## Crystals of three elements: net spin moments per atom

Using VASP 6.6.1 at the HSEsol level, we obtain the net spin moments per atom for 13 crystals of three elements. The table below summarizes them. Before these calculations, we relax the crystal structures with PBE. The calculations do not produce the mean atomic mass. We obtain it from the formula.

```
crystal,structure,mean atomic mass (u),net moment per atom (μB)
KTiS2,R-3m,38,0.25
PrH3O3,P6_3/m,27,0.29
Li2FeTe2,P-4m2,65,0.80
MnGeN2,P3m1,39,1.21
MnCd4Te5,Imm2,114,0.50
Cr2CdS4,spinel,49,0.86
MnAl2Te4,I-42m,88,0.00
FeCoF4,Cmmm,32,0.17
Mn2TeSe,P-6m2,79,0.00
Na2Ti3Cl8,R-3m,36,0.46
Mn2CdTe3,P-3m1,101,0.00
NaNdO2,I4_1/amd,50,0.75
Mn4S3O3,R32,36,0.00
```

The net spin moment per atom does not follow the mean atomic mass in any evident way here.